Crystals of three elements: elastic constant C11, volume per atom, density and Young's modulus

The following table gathers calculated elastic constant C11, volume per atom, density and Young's modulus for 13 crystals of three elements. The calculations were performed in SIESTA at the LDA level.

```
crystal                     C11 (GPa)  volume per atom (Å³)  density (g/cm³)  Young's modulus (GPa)
NaAlGe (half-Heusler)           113.2                  20.3            3.348                   90.8
TiSnBr6 (Fm-3m)                  78.9                  37.9            3.536                   23.8
CsCdCl3 (cubic perovskite)       79.7                  27.1            4.307                   49.2
Mg3CdTe4 (P-43m)                 52.1                  33.0            4.381                   35.2
RbMgF3 (cubic perovskite)       162.6                  12.6            4.388                  137.5
ZrTiSe4 (P-3m1)                 119.1                  22.0            5.726                   75.5
Al2CoCu (Heusler)               209.2                  11.7            6.265                  191.4
SrGeO3 (cubic perovskite)       345.2                  10.9            6.331                  337.3
ZrTiN2 (P4/mmm)                 521.2                  10.6            6.568                  447.1
MoTeS (R3m)                     190.1                  20.1            7.048                  105.0
CdSnO3 (R32)                    268.9                  12.6            7.332                  139.6
TaSiC2 (R3m)                    409.6                  12.0            8.093                  250.8
Bi2SeO2 (I4/mmm)                178.4                  18.2            9.671                  110.7
```

The volume per atom and the Young's modulus broadly move in opposite directions: where the one is larger, the other is usually lower. Compare TaSiC2 with Al2CoCu. With 12.0 Å³ against 11.7 Å³, TaSiC2 has a larger volume per atom, yet its Young's modulus of 250.8 GPa is higher than the 191.4 GPa of Al2CoCu. The Young's modulus ranges from 23.8 GPa for TiSnBr6 to 447.1 GPa for ZrTiN2.